Calculated with r2SCAN in the unnamed plane-wave code, the Poisson's ratio, transverse speed of sound and density of 9 crystals that contain titanium are summarized in the following table.

| crystal | Poisson's ratio | transverse speed of sound (km/s) | density (g/cm³) |
|---|---|---|---|
| Ti3NbC4 (Pm-3m) | 0.2076 | 6.0 | 5.7 |
| TiSiC2 (P3m1) | 0.3042 | 4.9 | 3.6 |
| HfTi2C3 (I4/mmm) | 0.1995 | 4.9 | 7.8 |
| TiPN3 (Amm2) | 0.3445 | 4.6 | 3.2 |
| BaSrHfTiO6 (Pmm2) | 0.2421 | 3.8 | 6.8 |
| TiAl2W3C2 (P3m1) | 0.2532 | 3.3 | 10.6 |
| TiPtRuSi2 (I-4m2) | 0.3349 | 2.9 | 8.8 |
| ZrTiPb2O6 (P4mm) | 0.3113 | 2.4 | 7.9 |
| ZrTiPb2O6 (R3m) | 0.3857 | 2.0 | 8.0 |

Crystals with a higher density tend to have a lower transverse speed of sound. Exceptions do occur. Ti3NbC4 has a higher density than TiPN3 (5.7 g/cm³ against 3.2 g/cm³), yet its transverse speed of sound is higher (6.0 km/s against 4.6 km/s). The density hardly distinguishes HfTi2C3 (7.8 g/cm³) from ZrTiPb2O6 (P4mm) (7.9 g/cm³), but the transverse speed of sound does, at 4.9 km/s and 2.4 km/s.